For this screening we calculated the density and mean nearest-neighbour distance of 11 crystals that contain palladium using PBEsol as implemented in VASP, and the results are collected in the table.

| crystal | density (g/cm³) | mean nearest-neighbour distance (Å) |
|---|---|---|
| Au3Pd (I4/mmm) | 17.7 | 2.8347 |
| Pd4Bi3Sb (P-6m2) | 11.3 | 2.7858 |
| AgAuPd2Sn2 (P3m1) | 11.9 | 2.7833 |
| Ni3Pd2Pt3 (P4mm) | 15.2 | 2.5715 |
| Ag2Au3Pd2Si3 (P2/m) | 11.1 | 2.5377 |
| FeNiPdPt (R3m) | 13.2 | 2.5257 |
| CoPdPtSi3 (P4mm) | 9.6 | 2.5153 |
| PdAs2 (Pa-3) | 7.9 | 2.4577 |
| Ti2PdSi2 (P4/mbm) | 5.9 | 2.4408 |
| CoPdGe2 (Pmn2_1) | 9.0 | 2.3819 |
| Ni2AgPdSi4 (Pm) | 6.7 | 2.3478 |

The highest density belongs to Au3Pd and the lowest density to Ti2PdSi2, with 17.7 g/cm³ and 5.9 g/cm³ respectively. There is a general tendency for a larger mean nearest-neighbour distance to come with a higher density, with some exceptions.

An exception to this trend shows up with Ni3Pd2Pt3 and Pd4Bi3Sb. Although Ni3Pd2Pt3 has the higher density of the two (15.2 g/cm³ against 11.3 g/cm³), its mean nearest-neighbour distance is smaller, at 2.5715 Å against 2.7858 Å. The mean density is 8.3 g/cm³ among the 4 crystals that contain silicon and 12.3 g/cm³ among the rest.